**Calculated mean nearest-neighbour distance and surface energy of films with (10-10) faces**

We calculate mean nearest-neighbour distance and surface energy for 18 films with (10-10) faces with MACE-MPA-0, using MACE, and list them below.

```
crystal,crystal structure,film,mean nearest-neighbour distance (Å),surface energy (J/m²)
CuO(10-10),wurtzite,8.0 Å,1.89,0.5
GaInCu2O4(10-10),P-3m1,8.2 Å,1.91,0.6
GaN(10-10),wurtzite,13.9 Å,1.92,1.5
Ti2NbN3(10-10),P-3m1,5.2 Å,1.97,2.5
Ta2NbO6(10-10),P-3m1,9.4 Å,1.99,0.6
ZrHf2C3(10-10),P-3m1,8.6 Å,2.20,3.6
Co2NiSi6(10-10),P-3m1,9.7 Å,2.29,1.6
HfCr2(10-10),P6_3/mmc,4.3 Å,2.46,2.3
Al3Cu2(10-10),P-3m1,10.8 Å,2.46,1.3
NiCu2Ag(10-10),P-3m1,6.9 Å,2.51,1.0
NiPd(10-10),R-3m,5.4 Å,2.51,1.7
Hf3Sb2S3(10-10),P-62m,18.8 Å,2.57,1.2
Ru(10-10),hcp,7.1 Å,2.64,2.9
ZnAl2(10-10),CdI2 type,14.5 Å,2.76,0.8
Zn2Al7(10-10),P-31m,12.7 Å,2.78,0.8
InSb(10-10),wurtzite,12.0 Å,2.83,0.4
Sc2Al(10-10),P6_3/mmc,4.2 Å,2.89,1.3
Hf(10-10),hcp,11.0 Å,3.06,1.8
```

Knowing the mean nearest-neighbour distance of a crystal here says little about its surface energy. At the top in mean nearest-neighbour distance stands Hf(10-10) with 3.06 Å, at the bottom CuO(10-10) with 1.89 Å.